**Mean nearest-neighbour distance, maximum atomic spin moment, surface energy and work function for a set of films that contain vanadium**

We calculated the mean nearest-neighbour distance, maximum atomic spin moment, surface energy and work function of 7 films that contain vanadium with r2SCAN in the unnamed code and give the results in the table.

| crystal | crystal structure | film | mean nearest-neighbour distance (Å) | max. spin moment of an atom (μB) | surface energy (J/m²) | work function (eV) |
|---|---|---|---|---|---|---|
| Sr2VO4(001) | I4/mmm | 12.6 Å | 2.1122 | 0.8 | 0.7 | 2.0 |
| HfVO4(010) | Cmmm | 13.2 Å | 1.9212 | 0.9 | 0.8 | 5.3 |
| VO2(101) | P4_2/mnm | 4.8 Å | 1.7690 | 0.9 | 1.0 | 5.4 |
| CaVO3(100) | Pnma | 8.0 Å | 1.9259 | 1.3 | 1.0 | 4.1 |
| Nb2VWO8(010) | Cmm2 | 3.4 Å | 1.9381 | 2.0 | 1.1 | 4.8 |
| TiVGe4(110) | F222 | 8.5 Å | 2.5291 | 1.8 | 1.5 | 4.0 |
| VPt3(111) | Cu3Au type | 11.3 Å | 2.6762 | 1.9 | 1.9 | 5.1 |

In most cases a crystal whose surface energy is higher than another's also has a maximum atomic spin moment that is larger. Compare TiVGe4(110) and Nb2VWO8(010): the surface energy is 1.5 J/m² for TiVGe4(110) and 1.1 J/m² for Nb2VWO8(010), while the maximum atomic spin moment is 1.8 μB and 2.0 μB. So here the higher surface energy goes with the smaller maximum atomic spin moment. The maximum atomic spin moment is largest for Nb2VWO8(010) (2.0 μB) and smallest for Sr2VO4(001) (0.8 μB).